## Table of volume per atom and Poisson's ratio for crystals that contain molybdenum

In the table I have put together the volume per atom and Poisson's ratio of 10 crystals that contain molybdenum. I calculated every value myself in UPET at the PET-OMat-S level.

```
crystal      structure  volume per atom (Å³)  Poisson's ratio
TiV3Mo8          P-4m2                16.432           0.3844
Ru4Mo3            R-3m                14.653           0.3255
RuMo            P4/mmm                14.809           0.3255
TaCo3Ni3Mo          Pm                11.863           0.2968
HfMoN               Pm                13.651           0.2795
HfWMoC2            R3m                12.722           0.2725
Hf2MoCN2          Imm2                11.432           0.2714
Hf3Nb2Mo3N8         Pm                11.127           0.2680
VMoB2             Amm2                 9.744           0.2112
Ta2Mo2Si7Ge       Imm2                14.373           0.1939
```

When I compared the Poisson's ratio with the volume per atom, a higher Poisson's ratio was most of the time linked to a larger volume per atom. For TaCo3Ni3Mo and Ta2Mo2Si7Ge, the relation is reversed. The Poisson's ratio of TaCo3Ni3Mo is higher (0.2968 against 0.1939), but its volume per atom is smaller (11.863 Å³ against 14.373 Å³). The Poisson's ratio ranges from 0.1939 for Ta2Mo2Si7Ge to 0.3844 for TiV3Mo8.